Below are the mean nearest-neighbour distance and minimum direct gap of 15 crystals of three elements. Every value was computed with SG4 using VASP 6.6.1.

| crystal | mean nearest-neighbour distance (Å) | minimum direct gap (eV) |
|---|---|---|
| Ga3InAs4 (P-43m) | 2.4792 | 0.16 |
| LuIn3C3 (P6_3/mmc) | 2.2886 | 0.28 |
| AlCuTe2 (Pmn2_1) | 2.5428 | 0.29 |
| SrZn2As2 (P-3m1) | 2.6391 | 0.35 |
| AlInS2 (C2/c) | 2.4320 | 0.63 |
| AlAgSe2 (P-4m2) | 2.4605 | 0.70 |
| Cd2GeO4 (I-42d) | 1.8988 | 1.09 |
| MgGeP2 (I-42d) | 2.3730 | 1.19 |
| ScCuSe2 (I-42d) | 2.4462 | 1.26 |
| B2SbAs (R3m) | 2.1087 | 1.40 |
| CaGeO3 (cubic perovskite) | 2.0245 | 1.93 |
| Zn2GeO4 (I-42d) | 1.8231 | 1.95 |
| Ba2Cu2O3 (C2/m) | 1.9875 | 1.99 |
| BaZrO3 (cubic perovskite) | 2.2639 | 3.37 |
| SrSiO3 (cubic perovskite) | 1.9788 | 3.59 |

There is a general tendency here: where the minimum direct gap is larger, the mean nearest-neighbour distance is usually smaller. One exception is BaZrO3 against Cd2GeO4: BaZrO3 has the larger minimum direct gap (3.37 eV against 1.09 eV), yet its mean nearest-neighbour distance is larger, at 2.2639 Å compared with 1.8988 Å. The mean nearest-neighbour distance ranges from 1.8231 Å for Zn2GeO4 up to 2.6391 Å for SrZn2As2.